Crystals of four elements: transverse speed of sound, estimated Vickers hardness and Poisson's ratio

Below are 9 crystals of four elements with their transverse speed of sound, estimated Vickers hardness and Poisson's ratio. We computed them with PET-OMat-S, using UPET 0.3.1.

<table>
<tr><th>crystal</th><th>transverse speed of sound (km/s)</th><th>estimated Vickers hardness (GPa)</th><th>Poisson's ratio</th></tr>
<tr><td>AlGaIn4Sb6 (Pm)</td><td>1.918</td><td>2.88</td><td>0.28</td></tr>
<tr><td>Al2GaInSb4 (Cm)</td><td>2.263</td><td>3.68</td><td>0.27</td></tr>
<tr><td>AlIn2B2Sb5 (C222_1)</td><td>2.251</td><td>4.14</td><td>0.29</td></tr>
<tr><td>Ga2InSbAs2 (I-4m2)</td><td>2.347</td><td>4.36</td><td>0.26</td></tr>
<tr><td>AlGa2In3As6 (P31m)</td><td>2.433</td><td>4.46</td><td>0.26</td></tr>
<tr><td>Ga2In3As3P2 (R3m)</td><td>2.458</td><td>4.48</td><td>0.27</td></tr>
<tr><td>GaIn3As2N2 (Pm)</td><td>2.315</td><td>4.80</td><td>0.32</td></tr>
<tr><td>AlGa4In3As8 (Pm)</td><td>2.531</td><td>4.85</td><td>0.26</td></tr>
<tr><td>Ga8SbAs2P5 (R3m)</td><td>3.002</td><td>6.14</td><td>0.24</td></tr>
</table>

GaIn3As2N2 has the highest Poisson's ratio, at 0.32. Ga8SbAs2P5 has the lowest Poisson's ratio, at 0.24. Where the Poisson's ratio is higher, the transverse speed of sound is usually lower. The trend fails for Ga2In3As3P2 and Ga2InSbAs2. Ga2In3As3P2 has the higher Poisson's ratio of the two, 0.27 against 0.26. Still, its transverse speed of sound is higher, at 2.458 km/s against 2.347 km/s. The same holds for GaIn3As2N2 and AlGaIn4Sb6. GaIn3As2N2 has a higher Poisson's ratio than AlGaIn4Sb6 (0.32 and 0.28). Its transverse speed of sound, however, is higher (2.315 km/s and 1.918 km/s).